# Memo on formation energy and density of states near the Fermi level of crystals of three elements

The table below lists the formation energy and density of states near the Fermi level of 12 crystals of three elements, which I calculated with PBE+D3(BJ) in the unnamed code.

```json
[
  {"crystal": "Ga2PN", "structure": "P3m1", "formation energy (eV/atom)": 0.017, "DOS within 0.2 eV of the Fermi level (states/eV per atom)": 0.218},
  {"crystal": "InSbTe3", "structure": "C2/m", "formation energy (eV/atom)": -0.121, "DOS within 0.2 eV of the Fermi level (states/eV per atom)": 0.330},
  {"crystal": "AgGaS2", "structure": "P-6m2", "formation energy (eV/atom)": -0.148, "DOS within 0.2 eV of the Fermi level (states/eV per atom)": 0.374},
  {"crystal": "Pt3Te2Se4", "structure": "P3m1", "formation energy (eV/atom)": -0.370, "DOS within 0.2 eV of the Fermi level (states/eV per atom)": 0.328},
  {"crystal": "PtTeSe", "structure": "P3m1", "formation energy (eV/atom)": -0.380, "DOS within 0.2 eV of the Fermi level (states/eV per atom)": 0.335},
  {"crystal": "InAuBr4", "structure": "P3m1", "formation energy (eV/atom)": -0.489, "DOS within 0.2 eV of the Fermi level (states/eV per atom)": 1.126},
  {"crystal": "VSnS4", "structure": "P2/m", "formation energy (eV/atom)": -0.655, "DOS within 0.2 eV of the Fermi level (states/eV per atom)": 0.444},
  {"crystal": "Ti3Te2Se4", "structure": "P-3m1", "formation energy (eV/atom)": -0.977, "DOS within 0.2 eV of the Fermi level (states/eV per atom)": 0.396},
  {"crystal": "Zr3Te5S", "structure": "P3m1", "formation energy (eV/atom)": -1.012, "DOS within 0.2 eV of the Fermi level (states/eV per atom)": 0.307},
  {"crystal": "ZrTeSe", "structure": "P3m1", "formation energy (eV/atom)": -1.114, "DOS within 0.2 eV of the Fermi level (states/eV per atom)": 0.255},
  {"crystal": "Hf2TeS3", "structure": "P3m1", "formation energy (eV/atom)": -1.278, "DOS within 0.2 eV of the Fermi level (states/eV per atom)": 0.408},
  {"crystal": "CuScO2", "structure": "P4/mmm", "formation energy (eV/atom)": -1.842, "DOS within 0.2 eV of the Fermi level (states/eV per atom)": 0.302}
]
```

Comparing formation energy with density of states near the Fermi level across these crystals gives no recognisable trend. Of all entries, Ga2PN shows the highest formation energy (0.017 eV/atom), while CuScO2 shows the lowest formation energy (−1.842 eV/atom).